### Net spin moment per atom and density of crystals that contain vanadium

Below, 15 crystals that contain vanadium are compared by their net spin moment per atom and density. Every entry is a calculated result, obtained with PBE in Quantum ESPRESSO. Such calculations do not establish that the crystals can be made. Some of them have been described only on paper.

```
crystal             structure  net moment per atom (μB)  density (g/cm³)
CaLiVF6                 P-31c                      0.22              3.0
KVF3         cubic perovskite                      0.60              3.3
Ca3VAs2C                P-6m2                      0.33              3.5
TiVO4                  Pmn2_1                      0.17              3.9
Li2V3MnO8              P6_3mc                      0.57              4.1
Na2VNiO4                 C2/m                      0.37              4.3
VGeO4                    Cmmm                      0.16              5.2
HfTiV2Se8                Cmm2                      0.18              5.8
La2VCrO6               P4/mmm                      0.50              6.6
La2VFeO6               P4/mmm                      0.47              6.7
NbVC2                   P-6m2                      0.16              6.7
La2VRuO6               P4/mmm                      0.10              7.1
HfV2IrO8                 C2/m                      0.08              7.6
NbVW2O8                  Cmm2                      0.13              7.9
V4Co3Ni5Sn4             P-43m                      0.02              8.7
```

The net spin moment per atom ranges from 0.02 μB for V4Co3Ni5Sn4 to 0.60 μB for KVF3. Where the net spin moment per atom is larger, the density is mostly lower. The tendency does not hold for La2VCrO6 and TiVO4. Of the two, La2VCrO6 has the larger net spin moment per atom, at 0.50 μB compared with 0.17 μB. Its density, however, is higher: 6.6 g/cm³ compared with 3.9 g/cm³. Li2V3MnO8 and CaLiVF6 form a second exception. Li2V3MnO8 has the larger net spin moment per atom of the two, at 0.57 μB against 0.22 μB. Its density, however, is higher than that of CaLiVF6, at 4.1 g/cm³ against 3.0 g/cm³.